# Density of states near the Fermi level, volume per atom and net spin moment per atom across crystals of space group P4/mmm

This table holds calculated values of density of states near the Fermi level, volume per atom and net spin moment per atom for 9 crystals of space group P4/mmm. The calculations used PBE and were run in the unnamed plane-wave code.

```json
[
  {"crystal": "Fe4Co3Ni", "DOS within 0.2 eV of the Fermi level (states/eV per atom)": 1.0, "volume per atom (Å³)": 11.5, "net moment per atom (μB)": 2.14},
  {"crystal": "Fe7NiN2", "DOS within 0.2 eV of the Fermi level (states/eV per atom)": 0.9, "volume per atom (Å³)": 10.8, "net moment per atom (μB)": 1.79},
  {"crystal": "FeMo", "DOS within 0.2 eV of the Fermi level (states/eV per atom)": 0.8, "volume per atom (Å³)": 13.6, "net moment per atom (μB)": 0.94},
  {"crystal": "Zn2Fe6BN", "DOS within 0.2 eV of the Fermi level (states/eV per atom)": 0.9, "volume per atom (Å³)": 10.9, "net moment per atom (μB)": 0.88},
  {"crystal": "Co2Pt3Rh", "DOS within 0.2 eV of the Fermi level (states/eV per atom)": 1.3, "volume per atom (Å³)": 14.0, "net moment per atom (μB)": 0.80},
  {"crystal": "SrZrFe2O6", "DOS within 0.2 eV of the Fermi level (states/eV per atom)": 0.5, "volume per atom (Å³)": 10.7, "net moment per atom (μB)": 0.53},
  {"crystal": "Mn5Pt2Re", "DOS within 0.2 eV of the Fermi level (states/eV per atom)": 0.8, "volume per atom (Å³)": 13.1, "net moment per atom (μB)": 0.38},
  {"crystal": "YTiAl2O6", "DOS within 0.2 eV of the Fermi level (states/eV per atom)": 0.2, "volume per atom (Å³)": 9.9, "net moment per atom (μB)": 0.10},
  {"crystal": "Ca2TiRuO6", "DOS within 0.2 eV of the Fermi level (states/eV per atom)": 0.3, "volume per atom (Å³)": 11.8, "net moment per atom (μB)": 0.07}
]
```

Of all entries, Fe4Co3Ni has the largest net spin moment per atom, 2.14 μB, and Ca2TiRuO6 the smallest, 0.07 μB. As the net spin moment per atom grows, the density of states near the Fermi level tends to grow with it, though not in every case. Compare Fe7NiN2 and Co2Pt3Rh: the net spin moment per atom is 1.79 μB for Fe7NiN2 and 0.80 μB for Co2Pt3Rh, while the density of states near the Fermi level is 0.9 states/eV per atom and 1.3 states/eV per atom. Against the tendency, the density of states near the Fermi level of Fe7NiN2 is lower. Among the 3 crystals that contain oxygen, the net spin moment per atom averages 0.23 μB. Outside this group the average is 1.16 μB.